**Data brief: electron affinity and surface energy of films with (100) faces**

Calculated values of electron affinity and surface energy are given for 8 films with (100) faces. The calculations used PBE in GPAW 26.7.0.

```
crystal        crystal structure    film  electron affinity (eV)  surface energy (J/m²)
BaSrF4(100)               Pmn2_1   4.0 Å                     1.4                   0.30
CaTa2O6(100)            P4_2/mnm   4.9 Å                     4.3                   0.73
TiPtSiGe(100)             Pmn2_1   3.6 Å                     4.0                   1.32
NbVO4(100)                  Imm2   4.0 Å                     3.9                   0.37
ZnSiN2(100)               Pna2_1  10.6 Å                     3.5                   1.83
Na3AsSe4(100)            P-42_1c   7.4 Å                     4.2                   0.19
HfTiO4(100)               Pmn2_1   7.8 Å                     3.5                   0.46
SrTiO3(100)               I4/mcm   5.6 Å                     2.4                   0.79
```

Values of electron affinity range from 1.4 eV for BaSrF4(100) to 4.3 eV for CaTa2O6(100). The data show no evident relation between the electron affinity and the surface energy.